## Computed values: electron affinity, surface energy and band gap of films with (11-20) faces

This table holds calculated electron affinity, surface energy and band gap for 15 films with (11-20) faces. The method was PBEsol, run in VASP.

| crystal | crystal structure | film | electron affinity (eV) | surface energy (J/m²) | band gap (eV) |
|---|---|---|---|---|---|
| LaYO3(11-20) | P-3m1 | 3.8 Å | 1.53 | 1.03 | 2.86 |
| YScAlN3(11-20) | P3m1 | 6.4 Å | 2.06 | 2.05 | 1.35 |
| LaYS3(11-20) | P3m1 | 6.7 Å | 2.38 | 0.77 | 1.99 |
| KBiS2(11-20) | R-3m | 8.2 Å | 2.43 | 0.36 | 2.03 |
| NaBiS2(11-20) | R-3m | 16.1 Å | 3.34 | 0.52 | 1.47 |
| In5SbP4(11-20) | R3m | 4.2 Å | 3.66 | 0.47 | 1.60 |
| GaIn4SbAs4(11-20) | R3m | 4.3 Å | 3.68 | 0.45 | 1.37 |
| SnPb4Te5(11-20) | R-3m | 4.5 Å | 3.71 | 0.26 | 0.94 |
| Mg2AsCl(11-20) | R3m | 4.4 Å | 3.74 | 0.33 | 1.64 |
| GaAuTe2(11-20) | R3m | 4.4 Å | 3.92 | 0.13 | 1.46 |
| Zn4HgTe2Se3(11-20) | R3m | 8.3 Å | 3.94 | 0.22 | 1.39 |
| HgPbTeS(11-20) | R3m | 9.6 Å | 3.96 | 0.21 | 1.12 |
| GePb4Te4Se(11-20) | R3m | 8.8 Å | 3.99 | 0.30 | 0.75 |
| Al3Ga2As3P2(11-20) | R3m | 7.9 Å | 4.30 | 0.80 | 1.05 |
| GaAlN2(11-20) | R-3m | 7.3 Å | 4.53 | 2.67 | 0.00 |

The electron affinity is largest for GaAlN2(11-20) and smallest for LaYO3(11-20). The values are 4.53 eV and 1.53 eV. In most pairs of crystals, the one with the larger electron affinity has the smaller band gap. Check Mg2AsCl(11-20) and YScAlN3(11-20) for yourself. Mg2AsCl(11-20) has the larger electron affinity (3.74 eV, against 2.06 eV for YScAlN3(11-20)), yet its band gap (1.64 eV) is larger than that of YScAlN3(11-20) (1.35 eV). 3 crystals in the table contain yttrium. Their mean electron affinity is 1.99 eV. The others average 3.77 eV.